What follows is a table of 9 oxygen vacancies together with their gap between filled and empty levels, maximum shift of a host atom, outward shift of the neighbours and defect formation energy, each value calculated with PBE in GPAW 26.7.0.

| crystal | crystal structure | defect | gap between filled and empty levels (eV) | max. shift of a host atom (Å) | mean outward shift of neighbours (Å) | defect formation energy (eV) |
|---|---|---|---|---|---|---|
| La5YO9 | P3m1 | O vacancy (site 2 of 9), cell of 44 atoms | 0.49 | 0.092 | 0.053 | 6.4 |
| Ba2ZrHfO6 | P4/mmm | O vacancy (next to 1 Hf and 1 Zr), cell of 29 atoms | 0.36 | 0.080 | 0.033 | 6.5 |
| Si3GeO8 | Cmmm | O vacancy (site 3 of 3), cell of 23 atoms | 2.46 | 0.088 | -0.025 | 6.0 |
| MgGeO3 | Cm | O vacancy (site 3 of 6), cell of 29 atoms | 0.95 | 0.302 | -0.029 | 3.3 |
| Zr2SiGeO8 | Cmm2 | O vacancy (site 2 of 4), cell of 23 atoms | 1.84 | 0.373 | -0.046 | 3.5 |
| BaZnBO3F | P-6 | O vacancy, cell of 27 atoms | 2.91 | 0.418 | -0.186 | 5.2 |
| GeO2 | P4_32_12 | O vacancy, cell of 23 atoms | 3.34 | 0.380 | -0.280 | 2.9 |
| SiGeO4 | C222_1 | O vacancy (site 2 of 2), cell of 23 atoms | 4.28 | 0.574 | -0.287 | 3.8 |
| PdSeO3 | – | O vacancy (3-fold site), sheet, cell of 19 atoms | 0.87 | 0.398 | -0.305 | 2.0 |

- The largest outward shift of the neighbours in this set belongs to the O vacancy in La5YO9 (0.053 Å), and the smallest outward shift of the neighbours belongs to the O vacancy in PdSeO3 (-0.305 Å).
- For most pairs of crystals in the table, the one whose outward shift of the neighbours is larger has the smaller maximum shift of a host atom.
- Not every pair fits the tendency. The outward shift of the neighbours of the O vacancy in La5YO9 (0.053 Å) is larger than that of the O vacancy in Ba2ZrHfO6 (0.033 Å), but the maximum shift of a host atom of the O vacancy in La5YO9, 0.092 Å, is larger than the 0.080 Å found for the O vacancy in Ba2ZrHfO6.

The defects are neutral, and their energies refer to atoms exchanged with the pure elements.